Here are 16 bismuth-doped crystals, each with its change in volume per atom and distance to the site's neighbours. The numbers come from calculations with PBEsol, run in VASP 6.6.1.

\begin{tabular}{lrrrr}
\hline
crystal & crystal structure & defect & change in volume (\%) & mean distance to neighbours (Å) \\
\hline
Si3Ge & R3 & Bi-doped, cell of 24 atoms & 2.731 & 2.6802 \\
Pt3Sn & Cmmm & Bi-doped, −1.5\% biaxial strain in the (110) plane, cell of 32 atoms & 0.949 & 2.8749 \\
ZnHg3Te4 & P-43m & Bi-doped, cell of 32 atoms & 0.254 & 2.7650 \\
CdHg2Te3 & P3m1 & Bi-doped, cell of 24 atoms & 0.340 & 2.8253 \\
MgMnTeSe & Cm & Bi-doped, cell of 32 atoms & 2.783 & 2.9598 \\
ZrHfO4 & P2\_1/m & Bi-doped, cell of 24 atoms & 3.399 & 2.1901 \\
Na3Sb & Cmcm & Bi-doped, −1.2\% biaxial strain in the (11-20) plane, cell of 32 atoms & 0.328 & 3.2929 \\
Zn3CdSeS3 & Pm & Bi-doped, +1\% biaxial strain in the (001) plane, cell of 32 atoms & 1.493 & 2.6517 \\
ZnCu2SiTe4 & I-42m & Bi-doped, cell of 32 atoms & 0.496 & 2.6355 \\
Sn2TeS3 & R-3m & Bi-doped, cell of 24 atoms & -0.949 & 3.0911 \\
Au2PbP2 & Cmcm & Bi-doped, cell of 30 atoms & 0.130 & 3.1751 \\
Cd5HgTe3S3 & P3m1 & Bi-doped, cell of 36 atoms & 0.227 & 2.8189 \\
Ge2SiN4 & P2\_1/m & Bi-doped, cell of 28 atoms & 4.014 & 2.1250 \\
CdSe & wurtzite & Bi-doped, cell of 36 atoms & 1.465 & 2.8120 \\
Pb2TeSe & R-3m & Bi-doped, cell of 28 atoms & -0.104 & 3.0715 \\
Si5Ge & C2/m & Bi-doped, cell of 36 atoms & 1.691 & 2.6537 \\
\hline
\end{tabular}

The distance to the site's neighbours and the change in volume per atom mostly pull in opposite directions. A larger distance to the site's neighbours usually comes with a smaller change in volume per atom. Compare Bi-doped MgMnTeSe with Bi-doped ZnCu2SiTe4. The distance to the site's neighbours is 2.9598 Å for Bi-doped MgMnTeSe and 2.6355 Å for Bi-doped ZnCu2SiTe4. The change in volume per atom is 2.783 % for Bi-doped MgMnTeSe and 0.496 % for Bi-doped ZnCu2SiTe4. So Bi-doped MgMnTeSe has the larger distance to the site's neighbours but the larger change in volume per atom. Bi-doped Pt3Sn and Bi-doped ZnHg3Te4 also go against the trend. Bi-doped Pt3Sn has the larger distance to the site's neighbours, at 2.8749 Å against 2.7650 Å. Yet its change in volume per atom of 0.949 % is larger than the 0.254 % of Bi-doped ZnHg3Te4. Among the crystals, 3 contain germanium. Their mean change in volume per atom is 2.812 %, compared with 0.832 % for the others. The distance to the site's neighbours barely separates Bi-doped Si3Ge (2.6802 Å) from Bi-doped ZnCu2SiTe4 (2.6355 Å). The change in volume per atom does, at 2.731 % and 0.496 %. Bi-doped Ge2SiN4 has the largest change in volume per atom in the table. The smallest belongs to Bi-doped Sn2TeS3.